# Calculated lattice parameter b, density and volume per atom for crystals of space group P2

What follows is a table of 16 crystals of space group P2. The lattice parameter b, density and volume per atom in it were calculated at the rigid-ion Morse level with LAMMPS 22 Jul 2025.

```
crystal	b (Å)	density (g/cm³)	volume per atom (Å³)
Ge3SnO8	5.423	6.465	9.944
Si2GeSn3O12	5.486	4.105	15.212
SiGe3O8	5.329	5.670	9.126
Li2ZnGe2O6	6.073	3.323	14.562
SiGeO4	5.126	3.160	14.426
ZrTiGe2O8	5.323	4.949	11.530
Zr2TiSi3O12	5.906	2.989	15.637
ZrTi3O8	5.579	4.588	10.944
ZrSiSnO6	6.501	2.897	21.276
TiGe3O8	5.385	5.671	9.608
SiGeSnO6	6.131	3.234	17.993
Ti3GeO8	5.479	4.697	10.140
SiGe2SnO8	5.483	5.917	9.823
TiSiGeO6	5.968	2.714	16.624
GeSn3O8	5.617	6.887	11.186
ZrTi2GeO8	5.380	4.533	11.832
```

There is a general tendency for the volume per atom to be smaller when the density is higher, but it is a tendency, not a strict rule. For GeSn3O8 and SiGe3O8, the density is 6.887 g/cm³ and 5.670 g/cm³, and the volume per atom is 11.186 Å³ and 9.126 Å³. Here the crystal with the higher density has the larger volume per atom, against the tendency. GeSn3O8 is denser than SiGe3O8 despite having the larger volume per atom. With a mean atomic mass of 46.40 u against 31.16 u, the heavier atoms explain the difference.